### Table of elastic constant C44, shear modulus and Fermi velocity for crystals that contain boron

For 11 crystals that contain boron, the table gives the elastic constant C44, shear modulus and Fermi velocity as calculated with PBEsol in VASP 6.6.1.

| crystal | structure | C44 (GPa) | shear modulus (GPa) | mean Fermi velocity (×10⁵ m/s) |
|---|---|---|---|---|
| TiNbB | P3m1 | 45.5 | 66.6 | 2.682 |
| WB | WC type | 92.4 | 86.0 | 4.296 |
| ScBN2 | P4/mmm | 113.6 | 133.0 | 4.803 |
| Zr2BC | P-3m1 | 177.3 | 113.0 | 5.163 |
| NbVBC | P3m1 | 226.5 | 158.6 | 5.310 |
| TiB | rock salt | 44.0 | 83.8 | 5.776 |
| NiB | CsCl type | 106.7 | 82.8 | 5.883 |
| ZrVB2 | P4/mmm | 81.8 | 112.6 | 6.146 |
| Zr2BC | P4/mmm | 105.2 | 126.1 | 6.844 |
| Be2B | antifluorite | 132.8 | 114.0 | 9.627 |
| BP | rock salt | 56.8 | 48.3 | 10.938 |

The elastic constant C44 ranges from 44.0 GPa for TiB to 226.5 GPa for NbVBC. A higher shear modulus is, for the most part, accompanied by a higher elastic constant C44. ZrVB2 and NiB depart from this pattern. The shear modulus is higher for ZrVB2 (112.6 GPa) than for NiB (82.8 GPa), yet the elastic constant C44 of ZrVB2, at 81.8 GPa, is lower than the 106.7 GPa found for NiB. A mean elastic constant C44 of 169.7 GPa is found for the 3 crystals that contain carbon, compared with 84.2 GPa for the rest.